Values of lattice parameter a and density of states near the Fermi level in crystals of space group P4/mbm that contain silicon

Using the unnamed code and r2SCAN, we obtained the lattice parameter a and density of states near the Fermi level of 14 crystals of space group P4/mbm that contain silicon, listed in the table that follows.

```json
[
  {"crystal": "Th3Si2", "a (Å)": 7.855, "DOS within 0.2 eV of the Fermi level (states/eV per atom)": 0.79},
  {"crystal": "Sc2AlSi2", "a (Å)": 6.574, "DOS within 0.2 eV of the Fermi level (states/eV per atom)": 0.30},
  {"crystal": "Hf3Si2", "a (Å)": 6.999, "DOS within 0.2 eV of the Fermi level (states/eV per atom)": 0.63},
  {"crystal": "Zr2TaSi2", "a (Å)": 6.858, "DOS within 0.2 eV of the Fermi level (states/eV per atom)": 0.38},
  {"crystal": "TiTa2Si2", "a (Å)": 6.626, "DOS within 0.2 eV of the Fermi level (states/eV per atom)": 0.25},
  {"crystal": "Zr2NbSi2", "a (Å)": 6.884, "DOS within 0.2 eV of the Fermi level (states/eV per atom)": 0.39},
  {"crystal": "Ti2VSi2", "a (Å)": 6.447, "DOS within 0.2 eV of the Fermi level (states/eV per atom)": 0.49},
  {"crystal": "Ti2RuSi2", "a (Å)": 6.154, "DOS within 0.2 eV of the Fermi level (states/eV per atom)": 0.55},
  {"crystal": "Ti2WSi2", "a (Å)": 6.511, "DOS within 0.2 eV of the Fermi level (states/eV per atom)": 0.37},
  {"crystal": "Ti2PdSi2", "a (Å)": 6.239, "DOS within 0.2 eV of the Fermi level (states/eV per atom)": 0.48},
  {"crystal": "Hf2TaSi2", "a (Å)": 6.802, "DOS within 0.2 eV of the Fermi level (states/eV per atom)": 0.34},
  {"crystal": "LiRh2Si2", "a (Å)": 6.989, "DOS within 0.2 eV of the Fermi level (states/eV per atom)": 0.21},
  {"crystal": "TiNb2Si2", "a (Å)": 6.667, "DOS within 0.2 eV of the Fermi level (states/eV per atom)": 0.25},
  {"crystal": "Ti2TaSi2", "a (Å)": 6.681, "DOS within 0.2 eV of the Fermi level (states/eV per atom)": 0.41}
]
```

Looking at the lattice parameter a, the largest value belongs to Th3Si2 (7.855 Å) and the smallest to Ti2RuSi2 (6.154 Å). The lattice parameter a and the density of states near the Fermi level do not appear to be related in any systematic way here. In the series Ti2TaSi2 6.681 Å, Zr2TaSi2 6.858 Å, Hf2TaSi2 6.802 Å, where only one element changes down its group, the lattice parameter a neither rises nor falls consistently. Of the crystals listed, 7 contain titanium. Their lattice parameter a averages 6.475 Å, against 6.994 Å for the remaining ones.